## Computed density, minimum direct gap and effective electron mass of crystals that contain oxygen

Here we look at 13 crystals that contain oxygen. For each one the table gives density, minimum direct gap and effective electron mass, calculated with PBEsol+U using Quantum ESPRESSO.

| crystal | structure | density (g/cm³) | minimum direct gap (eV) | electron mass (mₑ) |
|---|---|---|---|---|
| SiGeO4 | Cmmm | 5.285 | 3.07 | 0.344 |
| HfSiO4 | Cmmm | 7.379 | 1.85 | 0.525 |
| LiScO2 | R-3m | 2.826 | 3.86 | 0.569 |
| HfO2 | P4_2/nmc | 10.693 | 4.73 | 0.845 |
| ZrO2 | P4_2/nmc | 6.151 | 4.12 | 0.761 |
| SnSiO4 | Cmmm | 5.871 | 2.11 | 0.273 |
| SrLaZnSbO6 | F-43m | 6.694 | 2.55 | 0.277 |
| SnSiO4 | F-43m | 2.605 | 2.94 | 0.486 |
| Zr3HfO8 | P-43m | 7.355 | 4.18 | 1.218 |
| TiSiO4 | F-43m | 1.885 | 4.48 | 3.424 |
| MgHfTiPbO6 | F-43m | 7.308 | 1.78 | 0.448 |
| MgTiO3 | R3m | 3.420 | 3.16 | 0.420 |
| Mg4ZnO5 | I4/m | 4.271 | 3.87 | 0.326 |

Sorting the rows by minimum direct gap reveals a pattern. Crystals whose minimum direct gap is larger tend to have an effective electron mass that is larger, though not in every case. The tendency does not hold everywhere. Take Mg4ZnO5 and HfSiO4. The minimum direct gap of Mg4ZnO5 is 3.87 eV and that of HfSiO4 is 1.85 eV, so Mg4ZnO5 has the larger minimum direct gap. Even so, the effective electron mass of Mg4ZnO5 is smaller than that of HfSiO4, 0.326 mₑ compared with 0.525 mₑ. Likewise, compare SrLaZnSbO6 with MgHfTiPbO6. The minimum direct gap is larger for SrLaZnSbO6, at 2.55 eV rather than 1.78 eV. The effective electron mass does not follow this order. It is smaller for SrLaZnSbO6, 0.277 mₑ against 0.448 mₑ.